Change in volume per atom and distance to the site's neighbours of point defects in crystals that contain phosphorus

For 20 point defects in crystals that contain phosphorus, the change in volume per atom and distance to the site's neighbours were calculated with PBE in the unnamed code, and the table gathers the results.

\begin{tabular}{lrrrr}
\hline
crystal & crystal structure & defect & change in volume (\%) & mean distance to neighbours (Å) \\
\hline
Ru2SbP & Pmn2\_1 & 25\% Se & 4.87 & 2.61 \\
Ga2InP3 & Cm & Sn-doped, −3.6\% biaxial strain in the (11-20) plane, cell of 24 atoms & 2.24 & 2.61 \\
Cd2Sn2AsP3 & C2 & 8.33\% Se & 1.84 & 2.76 \\
Ga3AsP2 & Cm & 8.33\% Hg & 1.57 & 2.54 \\
InP & wurtzite & Pb-doped, cell of 36 atoms & 1.53 & 2.71 \\
MnP4 & P-1 & Ge-doped, cell of 30 atoms & 1.33 & 2.33 \\
AlInSbP & R3m & 14.3\% S & 1.31 & 2.65 \\
LaFe4P12 & Im-3 & 12.5\% Mn & 1.06 & 2.33 \\
Ta4As3P & C2 & 16.7\% Ge & 0.47 & 2.65 \\
In4AsP3 & P-43m & Si-doped, cell of 32 atoms & 0.44 & 2.59 \\
GaInAsP & C222 & 12.5\% Ge, −2.4\% biaxial strain in the (110) plane & 0.40 & 2.59 \\
AlGaPN & P3m1 & 25\% O, +0.8\% biaxial strain in the (0001) plane & 0.12 & 2.10 \\
SrFe2P4O14 & P-1 & Mn-doped, cell of 42 atoms & 0.06 & 2.06 \\
Zr2As3P & Pm & 6.25\% Hf & -0.09 & 2.83 \\
TaNb2P3 & P-6m2 & Mn-doped, cell of 24 atoms & -1.49 & 2.49 \\
Sn4As3P & Pm-3m & Al-doped, cell of 32 atoms & -1.51 & 2.72 \\
In2SbP & R3m & 25\% Cd & -2.07 & 2.77 \\
GaInP2 & R3m & Zn-doped, cell of 28 atoms & -2.15 & 2.37 \\
Y3ZnTlP4 & P-43m & Mg-doped, cell of 36 atoms & -2.44 & 2.79 \\
Mn2P & P-62m & 16.7\% B & -2.98 & 2.29 \\
\hline
\end{tabular}

No clear link between change in volume per atom and distance to the site's neighbours emerges from these rows. Of all the crystals listed, Ru2SbP with 25% Se has the largest change in volume per atom (4.87 %) and Mn2P with 16.7% B the smallest change in volume per atom (-2.98 %).